### Computed mean nearest-neighbour distance and formation energy of crystals that contain antimony

Calculations with MACE-MPA-0 in MACE 0.3.16 gave the mean nearest-neighbour distance and formation energy shown here. The table contains 16 crystals that contain antimony.

```
crystal                    mean nearest-neighbour distance (Å)  formation energy (eV/atom)
Mg14GaSb (P-6m2)                                         3.134                       -0.05
Sn5Sb (Cm)                                               3.073                        0.02
BiSb (P2_1/m)                                            3.000                        0.01
Ru3Sb (Cu3Au type)                                       2.795                        0.23
Ga2In5Sb7 (R3m)                                          2.787                       -0.12
In3Sb2As (P3m1)                                          2.770                       -0.14
NaLiFe2Sb2 (P4mm)                                        2.731                       -0.12
Ga2InSb2As (P3m1)                                        2.661                       -0.15
Ga3In5Sb4P4 (Pm)                                         2.577                       -0.16
CoSb2 (P2_1/c)                                           2.540                       -0.18
Al3Ga2Sb2As3 (R3m)                                       2.519                       -0.29
Al4SbAsP2 (Cm)                                           2.423                       -0.44
GaPb2SbO6 (P4/mmm)                                       2.142                       -1.50
Sr2GaSbO6 (I4/m)                                         2.130                       -2.38
InSbO4 (P-4m2)                                           2.074                       -1.46
AlSbO3 (cubic perovskite)                                2.054                       -1.98
```

The formation energy mostly rises with the mean nearest-neighbour distance. Crystals with a larger mean nearest-neighbour distance usually show a higher formation energy. Mg14GaSb and Ru3Sb form an exception. The mean nearest-neighbour distance of Mg14GaSb is 3.134 Å, against 2.795 Å for Ru3Sb. The formation energy of Mg14GaSb is -0.05 eV/atom, which is lower than the 0.23 eV/atom of Ru3Sb. Mg14GaSb has the largest mean nearest-neighbour distance, with 3.134 Å. AlSbO3 has the smallest, with 2.054 Å. Not every crystal listed here is known to be synthesizable. Some exist only as calculated structures.